The following entries cover 7 crystals of space group P6_3/mmc. Their degree of spin polarisation near the Fermi level and net spin moment per atom are calculated values, obtained with WC in SIESTA 5.4.2. The calculations start from structures relaxed beforehand with PBEsol. The mean atomic mass requires no calculation beyond the formula itself.

```
crystal,degree of spin polarisation (%),mean atomic mass (u),net moment per atom (μB)
CrCoGe,23.96,61.2,0.74
GaCo3,77.27,61.6,0.96
MnCoGe,9.08,62.2,0.96
Fe3Sn,4.17,71.6,1.70
Co3Mo,1.06,68.2,0.19
Mn3Sn,11.44,70.9,1.27
BaFeO3,100.00,48.2,0.40
```

At one end of the range stands BaFeO3, with a degree of spin polarisation near the Fermi level of 100.00 %. At the other stands Co3Mo, with 1.06 %. Crystals with a higher mean atomic mass tend to have a lower degree of spin polarisation near the Fermi level, although the relation is not strict.

Compared with CrCoGe, GaCo3 has the higher mean atomic mass (61.6 u against 61.2 u) and yet the higher degree of spin polarisation near the Fermi level (77.27 % against 23.96 %). Although the mean atomic mass of GaCo3 (61.6 u) is close to that of MnCoGe (62.2 u), the degree of spin polarisation near the Fermi level is 77.27 % for the one and 9.08 % for the other.